Mean nearest-neighbour distance, in-plane Young's modulus and band gap, calculated for sheets that contain tellurium

Below are 12 sheets that contain tellurium with their mean nearest-neighbour distance, in-plane Young's modulus and band gap. All values were calculated with r2SCAN using VASP.

```
crystal,mean nearest-neighbour distance (Å),in-plane Young's modulus (N/m),band gap (eV)
ScSbTe3,2.94,62,1.16
YTeCl,2.90,35,2.20
YTeI,3.06,31,2.51
NbTeSe,2.67,76,0.00
BiTeCl,2.98,31,2.09
AsTeCl,2.74,45,1.92
SnTeSe,2.86,46,0.00
ZrTe2,2.91,47,0.00
GeSb2Te2Se2,2.86,84,0.77
Sc2GeTe2Se2,2.74,95,0.15
SbTeCl,2.91,33,1.79
ReTeSe,2.60,88,0.00
```

As a tendency, a larger band gap goes with a lower in-plane Young's modulus. For GeSb2Te2Se2 and SnTeSe the order is different: GeSb2Te2Se2 has the larger band gap (0.77 eV versus 0.00 eV), while its in-plane Young's modulus (84 N/m) is higher than that of SnTeSe (46 N/m). Sc2GeTe2Se2 and NbTeSe also run against the tendency. The band gap of Sc2GeTe2Se2 is larger (0.15 eV versus 0.00 eV), but its in-plane Young's modulus is higher than that of NbTeSe (95 N/m versus 76 N/m). The 5 crystals that contain selenium have a mean in-plane Young's modulus of 78 N/m, against 41 N/m for the others.